What follows are 6 elemental crystals with their entropy at 298 K and Poisson's ratio. Every value comes from our own PBE calculations in Quantum ESPRESSO 7.5.

| crystal | entropy at 298 K (J/(K·mol of atoms)) | Poisson's ratio |
|---|---|---|
| Si (diamond) | 19.53 | 0.213 |
| Si (P6_3/mmc) | 19.70 | 0.217 |
| Ca (fcc) | 42.81 | 0.295 |
| Li (fcc) | 26.59 | 0.321 |
| Ta (bcc) | 41.97 | 0.349 |
| Pb (fcc) | 64.15 | 0.380 |

Of all the entries, Pb has the highest Poisson's ratio, at 0.380, and Si (diamond) has the lowest, at 0.213. Crystals with a higher Poisson's ratio tend to have a higher entropy at 298 K as well, though this is a tendency and not a strict rule. Take Li (Poisson's ratio 0.321, entropy at 298 K 26.59 J/(K·mol of atoms)) and Ca (Poisson's ratio 0.295, entropy at 298 K 42.81 J/(K·mol of atoms)). The first has the higher Poisson's ratio, but its entropy at 298 K is lower, which goes against the trend.